Calculations with WC, performed in GPAW, provide the electron affinity, band gap and ionisation energy of the 6 films that contain cadmium gathered in the following table. The crystal structures entering these calculations had been relaxed with PBE in a prior step.

<table>
<tr><th>crystal</th><th>crystal structure</th><th>film</th><th>electron affinity (eV)</th><th>band gap (eV)</th><th>ionisation energy (eV)</th></tr>
<tr><td>SrCd2P2(0001)</td><td>P-3m1</td><td>14.6 Å</td><td>3.7</td><td>0.6</td><td>4.268</td></tr>
<tr><td>CdTe(10-10)</td><td>wurtzite</td><td>16.1 Å</td><td>4.3</td><td>1.0</td><td>5.329</td></tr>
<tr><td>CdSe(110)</td><td>zinc blende</td><td>11.0 Å</td><td>4.5</td><td>1.2</td><td>5.718</td></tr>
<tr><td>Cd2HgSeS2(11-20)</td><td>P3m1</td><td>6.4 Å</td><td>4.5</td><td>1.3</td><td>5.742</td></tr>
<tr><td>Cd2SeS(11-20)</td><td>R3m</td><td>8.6 Å</td><td>4.5</td><td>1.4</td><td>5.881</td></tr>
<tr><td>MgZn2CdTe4(010)</td><td>Cm</td><td>9.0 Å</td><td>3.7</td><td>1.8</td><td>5.436</td></tr>
</table>

Among these crystals, Cd2SeS(11-20) has the highest ionisation energy, at 5.881 eV, while SrCd2P2(0001) has the lowest, at 4.268 eV. In most cases, a crystal with a higher ionisation energy than another also has a larger electron affinity. Not every pair follows this pattern. Although MgZn2CdTe4(010) has a higher ionisation energy than CdTe(10-10), 5.436 eV versus 5.329 eV, its electron affinity of 3.7 eV is smaller than that of CdTe(10-10), which is 4.3 eV. The mean ionisation energy is 5.780 eV among the 3 crystals that contain selenium and 5.011 eV among the remaining ones.